## Results for the lattice parameter b and volume per atom of crystals of space group Ima2 that contain sulfur

We calculated the lattice parameter b and volume per atom of 9 crystals of space group Ima2 that contain sulfur with PBE, using GPAW, and collected the results in the table below.

```
crystal,b (Å),volume per atom (Å³)
In2TeS,8.4307,30.184
Sn2TeS3,10.7653,26.741
Ga2TeS,7.5937,26.443
Hf2TeS3,10.6255,25.339
Sn2SeS3,10.6404,25.215
Mg2SeS,8.2618,24.906
CdZnS2,8.0575,22.908
Ge2TeS3,10.3780,21.795
Mo2TeS3,10.1823,20.237
```

Of the crystals listed, In2TeS had the largest volume per atom (30.184 Å³) and Mo2TeS3 the smallest (20.237 Å³). The lattice parameter b and the volume per atom did not follow each other in any evident way.